## Calculated transverse speed of sound, Poisson's ratio, Young's modulus and mean nearest-neighbour distance for crystals of four elements

This section looks at 15 crystals of four elements. For each of them, the transverse speed of sound, Poisson's ratio, Young's modulus and mean nearest-neighbour distance were calculated with PET-OMat-S, using UPET 0.3.1.

```
crystal              transverse speed of sound (km/s)  Poisson's ratio  Young's modulus (GPa)  mean nearest-neighbour distance (Å)
NiAgAu2Sn2 (Cmcm)                                1.20             0.39                     44                                 2.74
NaLiIn2Se4 (C222_1)                              1.41             0.36                     21                                 2.63
TiV2WO8 (P2)                                     3.74             0.31                    212                                 1.92
Co2Pt2SiGe3 (Pm)                                 2.55             0.31                    181                                 2.38
Ni2Ru2Si3Ge (Pm)                                 3.31             0.30                    211                                 2.37
Li3Fe3PtO8 (R-3m)                                2.94             0.30                    123                                 2.08
LiGa2CuTe4 (I-42m)                               1.89             0.29                     47                                 2.63
MnCo2Ni4Pt (Pmm2)                                2.82             0.29                    218                                 2.51
Mg2TiGeO6 (R3)                                   4.38             0.28                    210                                 1.92
TaNbCr2N2 (P4mm)                                 3.88             0.28                    384                                 2.09
TiSi4GeN8 (I-4)                                  5.41             0.28                    290                                 1.77
AlGaIn4P6 (Pm)                                   2.89             0.27                     89                                 2.47
Ga3In4AsP6 (R3m)                                 2.78             0.26                     88                                 2.48
Ta2V2Si7Ge (Imm2)                                3.81             0.24                    258                                 2.64
TiNbSi2Ge2 (C2)                                  4.00             0.21                    238                                 2.60
```

Looking at the transverse speed of sound, the two ends of the range are TiSi4GeN8 with 5.41 km/s and NiAgAu2Sn2 with 1.20 km/s. The transverse speed of sound and the Young's modulus seem to follow each other: in most cases, a crystal with a higher transverse speed of sound also has a higher Young's modulus. Mg2TiGeO6 and MnCo2Ni4Pt go against this tendency. Mg2TiGeO6 has the higher transverse speed of sound of the two (4.38 km/s against 2.82 km/s), but its Young's modulus (210 GPa) is lower than that of MnCo2Ni4Pt (218 GPa). For the crystals that contain titanium, 4 in total, the mean transverse speed of sound is 4.38 km/s. For the rest it is 2.68 km/s.